This page collects the formation energy, minimum optical phonon frequency and maximum zone-centre phonon frequency without LO shift of 16 crystals of three elements, as calculated with r2SCAN in the unnamed code.

```json
[
  {"crystal": "Zn2CdSe3", "structure": "P3m1", "formation energy (eV/atom)": -0.792, "min. optical phonon at Γ (cm⁻¹)": 25.59, "max. phonon at Γ, no LO shift (cm⁻¹)": 238.8},
  {"crystal": "Ga7Sb3As4", "structure": "R3m", "formation energy (eV/atom)": -0.323, "min. optical phonon at Γ (cm⁻¹)": 30.89, "max. phonon at Γ, no LO shift (cm⁻¹)": 263.0},
  {"crystal": "Ga3InSb4", "structure": "R3m", "formation energy (eV/atom)": -0.216, "min. optical phonon at Γ (cm⁻¹)": 32.09, "max. phonon at Γ, no LO shift (cm⁻¹)": 219.0},
  {"crystal": "Sc3GaAs4", "structure": "P3m1", "formation energy (eV/atom)": -0.986, "min. optical phonon at Γ (cm⁻¹)": 44.96, "max. phonon at Γ, no LO shift (cm⁻¹)": 277.4},
  {"crystal": "TlCuSe2", "structure": "I-42d", "formation energy (eV/atom)": -0.302, "min. optical phonon at Γ (cm⁻¹)": 45.31, "max. phonon at Γ, no LO shift (cm⁻¹)": 191.2},
  {"crystal": "ZrSiO4", "structure": "P2", "formation energy (eV/atom)": -3.202, "min. optical phonon at Γ (cm⁻¹)": 51.30, "max. phonon at Γ, no LO shift (cm⁻¹)": 1092.1},
  {"crystal": "Si2GeSn", "structure": "P3m1", "formation energy (eV/atom)": 0.143, "min. optical phonon at Γ (cm⁻¹)": 56.56, "max. phonon at Γ, no LO shift (cm⁻¹)": 456.9},
  {"crystal": "ZrTiN", "structure": "Pmn2_1", "formation energy (eV/atom)": -1.368, "min. optical phonon at Γ (cm⁻¹)": 61.88, "max. phonon at Γ, no LO shift (cm⁻¹)": 570.8},
  {"crystal": "K2SiF6", "structure": "Fm-3m", "formation energy (eV/atom)": -3.417, "min. optical phonon at Γ (cm⁻¹)": 68.85, "max. phonon at Γ, no LO shift (cm⁻¹)": 733.2},
  {"crystal": "CoAuSn", "structure": "I4/mmm", "formation energy (eV/atom)": 0.167, "min. optical phonon at Γ (cm⁻¹)": 71.90, "max. phonon at Γ, no LO shift (cm⁻¹)": 220.2},
  {"crystal": "Mg4BeSe5", "structure": "I-4", "formation energy (eV/atom)": -1.335, "min. optical phonon at Γ (cm⁻¹)": 92.02, "max. phonon at Γ, no LO shift (cm⁻¹)": 435.9},
  {"crystal": "Al4NiPt3", "structure": "R3", "formation energy (eV/atom)": -0.992, "min. optical phonon at Γ (cm⁻¹)": 99.09, "max. phonon at Γ, no LO shift (cm⁻¹)": 371.0},
  {"crystal": "YScN2", "structure": "Pmmn", "formation energy (eV/atom)": -2.027, "min. optical phonon at Γ (cm⁻¹)": 120.63, "max. phonon at Γ, no LO shift (cm⁻¹)": 590.1},
  {"crystal": "Nb2PC", "structure": "P6_3/mmc", "formation energy (eV/atom)": -0.919, "min. optical phonon at Γ (cm⁻¹)": 121.79, "max. phonon at Γ, no LO shift (cm⁻¹)": 602.2},
  {"crystal": "YTaC2", "structure": "R-3m", "formation energy (eV/atom)": -0.696, "min. optical phonon at Γ (cm⁻¹)": 127.58, "max. phonon at Γ, no LO shift (cm⁻¹)": 686.9},
  {"crystal": "ZrTiN2", "structure": "P4/mmm", "formation energy (eV/atom)": -1.869, "min. optical phonon at Γ (cm⁻¹)": 224.16, "max. phonon at Γ, no LO shift (cm⁻¹)": 570.6}
]
```

There is a general tendency here: where the maximum zone-centre phonon frequency without LO shift is higher, the formation energy is usually lower. This does not hold for Si2GeSn and Zn2CdSe3. The maximum zone-centre phonon frequency without LO shift of Si2GeSn is higher (456.9 cm⁻¹ against 238.8 cm⁻¹), but its formation energy of 0.143 eV/atom is higher than the −0.792 eV/atom of Zn2CdSe3. In this set, K2SiF6 has the lowest formation energy, at −3.417 eV/atom, and CoAuSn the highest formation energy, at 0.167 eV/atom. The mean formation energy is −2.159 eV/atom for the 3 crystals that contain silicon and −0.897 eV/atom for all the others.